Point defects in crystals that contain bismuth: calculated defect formation energy and gap between filled and empty levels

The defect formation energy and gap between filled and empty levels of 15 point defects in crystals that contain bismuth were calculated with PBE+D3(BJ), using VASP, and are collected in the table.

| crystal | crystal structure | defect | defect formation energy (eV) | gap between filled and empty levels (eV) |
|---|---|---|---|---|
| Bi2Sb2Se3S3 | R3m | Se-on-Bi antisite (next to 3 S and 3 Se), cell of 30 atoms | 1.9 | 0.00 |
| BiSb5Te5S4 | Cm | Sb vacancy (site 3 of 5), cell of 29 atoms | 1.7 | 0.00 |
| BiSb3Te3Se3 | R3m | Se interstitial, cell of 31 atoms | 1.4 | 0.13 |
| Bi4Se3 | R-3m | Bi vacancy (next to 6 Se), cell of 27 atoms | 1.1 | 0.00 |
| Bi2Te3 | R-3m | Te vacancy (6-fold site), −2.25% biaxial strain in the (0001) plane, cell of 34 atoms | 1.5 | 0.00 |
| BiSbTe2Se | R3m | Sb-on-Se antisite, cell of 35 atoms | 0.9 | 0.00 |
| BiSbTeSe2 | R3m | Te-on-Bi antisite, cell of 35 atoms | 1.5 | 0.00 |
| Bi3SbTe6 | R3m | Sb-on-Bi antisite (site 3 of 3), cell of 30 atoms | 0.3 | 0.13 |
| Bi3SbTe5Se | Cm | Se-on-Te antisite (site 2 of 5), cell of 30 atoms | -0.2 | 0.03 |
| Bi6TeSe5 | P3m1 | Se vacancy (site 2 of 5), cell of 35 atoms | 1.9 | 0.00 |
| Bi2Sb2Te3S3 | R3m | S vacancy (site 3 of 3), cell of 29 atoms | 1.8 | 0.29 |
| BiSeI | Pnma | Bi vacancy, cell of 23 atoms | 2.8 | 0.00 |
| BiSb3Te5S | Cm | Te vacancy (site 1 of 5), cell of 29 atoms | 1.6 | 0.15 |
| BiTeCl | P6_3mc | Li interstitial, −1% biaxial strain in the (0001) plane, cell of 25 atoms | -1.0 | 0.00 |
| BiSbTe3 | P2_1/m | Bi-on-Sb antisite, cell of 30 atoms | -0.3 | 0.16 |

- Within the present data, the gap between filled and empty levels gives no clear indication of the defect formation energy.
- The mean defect formation energy is 0.9 eV among the 12 crystals that contain tellurium and 1.9 eV among the remainder.
- The lowest defect formation energy in the table is that of the Li interstitial in BiTeCl (-1.0 eV), and the highest defect formation energy is that of the Bi vacancy in BiSeI (2.8 eV).

Only neutral defects are treated, and their energies are referenced to the pure elements, with which atoms are exchanged.